This table brings together the band gaps of 8 crystals that contain indium. The numbers come from calculations with PBEsol in CP2K 2026.2. Structural relaxation was done in a separate step with r2SCAN, ahead of these calculations. One column, the mean atomic mass, is simply worked out from the formula rather than calculated.

| crystal | band gap (eV) | mean atomic mass (u) |
|---|---|---|
| La2In8Ir (P4/mmm) | 0.00 | 126.2 |
| In2Ru (P4/mmm) | 0.00 | 110.2 |
| In2NiAg (P3m1) | 0.00 | 99.1 |
| Al4In2BiAs4P (P3m1) | 0.00 | 73.1 |
| AlGa2In3P6 (Pm) | 1.02 | 58.1 |
| Al3In5N8 (C2/m) | 1.10 | 47.9 |
| YSc2In2N5 (C2/m) | 1.36 | 47.8 |
| Y2Sc3Al2InN8 (Pmm2) | 0.57 | 37.1 |

- As a rule, though not without exceptions, a crystal with a higher mean atomic mass in this table has a smaller band gap.
- An exception to this trend shows up with Al3In5N8 and Y2Sc3Al2InN8. Although Al3In5N8 has the higher mean atomic mass of the two (47.9 u against 37.1 u), its band gap is larger, at 1.10 eV against 0.57 eV.
- Averaged over the 3 crystals that contain nitrogen, the band gap is 1.01 eV. For the others it is 0.20 eV.